**Calculated values of maximum atomic spin moment and maximum gap near the Fermi level for point defects in crystals that contain oxygen**

All values in the table below are results of calculations with PBE in Quantum ESPRESSO. They give the maximum atomic spin moment and maximum gap near the Fermi level of 7 point defects in crystals that contain oxygen.

```
crystal    crystal structure                        defect  max. spin moment of an atom (μB)  max. gap near the Fermi level (eV)
GaInO3                    Cm                       8.33% N                             0.378                               0.817
SnSiO4                  P2_1     P-doped, cell of 24 atoms                             0.375                               1.293
Ba2I2O                  Ibam                      12.5% Te                             0.539                               2.170
Li4H3BrO3             P2_1/m                      12.5% Co                             1.689                               2.221
Si2N2O                Cmc2_1                      8.33% Bi                             0.226                               2.989
SiO2                  P6_322  Si vacancy, cell of 35 atoms                             0.727                               4.367
Al2SiO5                  P-1    Zn-doped, cell of 32 atoms                             0.234                               4.969
```

No systematic dependence of the maximum atomic spin moment on the maximum gap near the Fermi level can be discerned among the crystals listed. The largest maximum atomic spin moment in the table belongs to Li4H3BrO3 with 12.5% Co, with 1.689 μB, and the smallest to Si2N2O with 8.33% Bi, with 0.226 μB.